Calculations with SevenNet-0 in SevenNet supplied the formation energy, mean nearest-neighbour distance and density of the 12 crystals that contain zinc shown in the table. The mean atomic mass is not a calculated result but follows directly from the chemical formula.

```json
[
  {"crystal": "Zn3CdO4", "structure": "Pm", "formation energy (eV/atom)": -1.34, "mean nearest-neighbour distance (Å)": 2.02, "density (g/cm³)": 5.745, "mean atomic mass (u)": 46.6},
  {"crystal": "MgZnF4", "structure": "Cmmm", "formation energy (eV/atom)": -2.89, "mean nearest-neighbour distance (Å)": 2.03, "density (g/cm³)": 3.894, "mean atomic mass (u)": 27.6},
  {"crystal": "Zn2CdO3", "structure": "Cmc2_1", "formation energy (eV/atom)": -1.32, "mean nearest-neighbour distance (Å)": 2.03, "density (g/cm³)": 5.847, "mean atomic mass (u)": 48.5},
  {"crystal": "ZnNi3C", "structure": "Pm-3m", "formation energy (eV/atom)": -0.09, "mean nearest-neighbour distance (Å)": 2.04, "density (g/cm³)": 7.897, "mean atomic mass (u)": 50.7},
  {"crystal": "HfZnO3", "structure": "R-3", "formation energy (eV/atom)": -2.63, "mean nearest-neighbour distance (Å)": 2.05, "density (g/cm³)": 8.172, "mean atomic mass (u)": 58.4},
  {"crystal": "Zn3CdS4", "structure": "Amm2", "formation energy (eV/atom)": -0.71, "mean nearest-neighbour distance (Å)": 2.37, "density (g/cm³)": 4.000, "mean atomic mass (u)": 54.6},
  {"crystal": "ZnAlFe2Co4", "structure": "P4/mmm", "formation energy (eV/atom)": -0.17, "mean nearest-neighbour distance (Å)": 2.48, "density (g/cm³)": 7.777, "mean atomic mass (u)": 55.0},
  {"crystal": "Zn4Te3Se", "structure": "P-43m", "formation energy (eV/atom)": -0.54, "mean nearest-neighbour distance (Å)": 2.59, "density (g/cm³)": 5.346, "mean atomic mass (u)": 90.4},
  {"crystal": "La2Zn17", "structure": "R-3m", "formation energy (eV/atom)": -0.27, "mean nearest-neighbour distance (Å)": 2.68, "density (g/cm³)": 7.151, "mean atomic mass (u)": 73.1},
  {"crystal": "Zn2Al5", "structure": "C2/m", "formation energy (eV/atom)": 0.01, "mean nearest-neighbour distance (Å)": 2.81, "density (g/cm³)": 3.889, "mean atomic mass (u)": 38.0},
  {"crystal": "YZn2", "structure": "P6_3/mmc", "formation energy (eV/atom)": -0.36, "mean nearest-neighbour distance (Å)": 2.84, "density (g/cm³)": 6.261, "mean atomic mass (u)": 73.2},
  {"crystal": "HfZnSb", "structure": "half-Heusler", "formation energy (eV/atom)": 0.15, "mean nearest-neighbour distance (Å)": 2.88, "density (g/cm³)": 8.235, "mean atomic mass (u)": 121.9}
]
```

Among the crystals listed, HfZnSb has the highest formation energy, at 0.15 eV/atom, and MgZnF4 the lowest formation energy, at -2.89 eV/atom. In most pairs of crystals, the one whose mean nearest-neighbour distance is larger also has the higher formation energy. One departure from the trend concerns Zn4Te3Se and ZnNi3C. The mean nearest-neighbour distance is 2.59 Å for Zn4Te3Se and 2.04 Å for ZnNi3C, while the formation energy is -0.54 eV/atom and -0.09 eV/atom respectively, so the formation energy of Zn4Te3Se is lower. The mean nearest-neighbour distance hardly distinguishes Zn2CdO3 from ZnNi3C, at 2.03 Å and 2.04 Å, whereas the formation energy differs clearly: -1.32 eV/atom against -0.09 eV/atom.